**Volume per atom and Poisson's ratio across crystals of space group P2_1/c**

This brief covers 11 crystals of space group P2_1/c. Their volume per atom and Poisson's ratio, as listed in the table, were calculated with PET-OMat-S in UPET.

| crystal | volume per atom (Å³) | Poisson's ratio |
|---|---|---|
| CoAuTe4 | 24.4 | 0.36 |
| K2SnI6 | 45.1 | 0.36 |
| TiCo2NiSi2 | 12.2 | 0.35 |
| ZrO2 | 12.0 | 0.31 |
| HfO2 | 11.7 | 0.30 |
| MgAs4 | 24.1 | 0.25 |
| SrGa2As2 | 25.1 | 0.25 |
| RuOsP4 | 14.9 | 0.23 |
| CrSe2O6 | 15.3 | 0.22 |
| TiNbS4 | 19.7 | 0.21 |
| MnRhS4 | 14.3 | 0.19 |

The Poisson's ratio and the volume per atom of these crystals do not appear to be related in any systematic way.